Crystals that contain nitrogen, calculated elastic constant C13 and effective hole mass

This table holds calculated elastic constant C13 and effective hole mass for 13 crystals that contain nitrogen. The calculations used LDA and were run in CP2K 2026.2.

| crystal | C13 (GPa) | hole mass (mₑ) |
|---|---|---|
| AlGa2N3 (I-4m2) | 156 | 0.5 |
| GaN (wurtzite) | 99 | 0.4 |
| ScAlN2 (R-3m) | 99 | 0.5 |
| ScAlN2 (P4/mmm) | 140 | 0.3 |
| AlBAsN (P-6m2) | 6 | 0.2 |
| InBPN (P-6m2) | 9 | 0.4 |
| GaAlN2 (P-4m2) | 156 | 0.5 |
| ZnGeN2 (R-3m) | 96 | 0.6 |
| ZnSiN2 (P3m1) | 98 | 0.8 |
| ScInN2 (R-3m) | 112 | 0.4 |
| Sc2AlN3 (I-4m2) | 147 | 3.8 |
| ZnSiN2 (R-3m) | 108 | 0.7 |
| YInN2 (R-3m) | 104 | 0.6 |

For these crystals, the effective hole mass and the elastic constant C13 appear unrelated.